## Work function and mean nearest-neighbour distance of sheets that contain germanium

In this section I turn to 7 sheets that contain germanium. Their work function and mean nearest-neighbour distance, as listed below, come from calculations with PBE+D3(BJ) that I carried out in GPAW.

| crystal | form | work function (eV) | mean nearest-neighbour distance (Å) |
|---|---|---|---|
| Al2GeI2 | single layer | 4.49 | 2.743 |
| CrWGe2Te6 | 2 layers | 4.70 | 2.605 |
| CrMoGe2Te6 | 2 layers | 4.83 | 2.601 |
| Tl2GePbTe2 | parallel, Te over Tl | 4.98 | 2.814 |
| Ge2P2Te | turned 180°, P over a deeper P | 5.01 | 2.429 |
| GeSe2 | turned 180°, Se over a deeper Se | 5.52 | 2.568 |
| GeSeS | 4 layers | 5.67 | 2.478 |

A larger work function goes, in most cases, with a smaller mean nearest-neighbour distance. A counterexample: Tl2GePbTe2 (work function 4.98 eV, mean nearest-neighbour distance 2.814 Å) and CrWGe2Te6 (work function 4.70 eV, mean nearest-neighbour distance 2.605 Å). The work function of Tl2GePbTe2 is larger, yet its mean nearest-neighbour distance is larger.